We calculated the maximum zone-centre phonon frequency without LO shift, shear modulus and elastic constant C44 of 13 crystals that contain hafnium. The method was PET-OMAD-S, and the program was UPET 0.3.1. The results are in the table. We did not calculate the mean atomic mass. We read it off the chemical formula.

```
crystal        structure  max. phonon at Γ, no LO shift (cm⁻¹)  mean atomic mass (u)  shear modulus (GPa)  C44 (GPa)
SrHfSb2Te2          P4mm                                150.91                 127.5                   25       23.1
HfNb2              P-3m1                                178.76                 121.4                   19       26.4
HfPd2             I4/mmm                                187.55                 130.4                   49       61.9
HfNiSn      half-Heusler                                222.58                 118.6                   70       62.1
HfPdSi      half-Heusler                                273.50                 104.3                   54       67.4
Hf2AsC              R-3m                                521.90                 111.0                  100      122.6
HfTi2N3            P-3m1                                588.73                  52.7                  155      193.3
Hf4CN2             I-4m2                                591.84                 107.7                  126      113.8
HfTiC2          I4_1/amd                                632.63                  62.6                  158      130.9
Zr2HfNbN4          P-6m2                                638.22                  63.7                  142      132.6
Hf3WO8             P-4m2                                658.01                  70.6                   96       51.3
Hf3Si5C8             P-4                                787.58                  48.2                   65       87.5
HfTa2Si3C6          P3m1                                826.66                  58.1                   73       39.9
```

Mean atomic mass and maximum zone-centre phonon frequency without LO shift tended to move in opposite directions. A higher mean atomic mass usually came with a lower maximum zone-centre phonon frequency without LO shift. An exception appeared with Hf3WO8. Its mean atomic mass of 70.6 u exceeded the 52.7 u of HfTi2N3. Its maximum zone-centre phonon frequency without LO shift of 658.01 cm⁻¹ was nonetheless higher than that of HfTi2N3, which was 588.73 cm⁻¹. The mean maximum zone-centre phonon frequency without LO shift was 672.12 cm⁻¹ for the 5 crystals that contain carbon. It was 362.28 cm⁻¹ for all other crystals.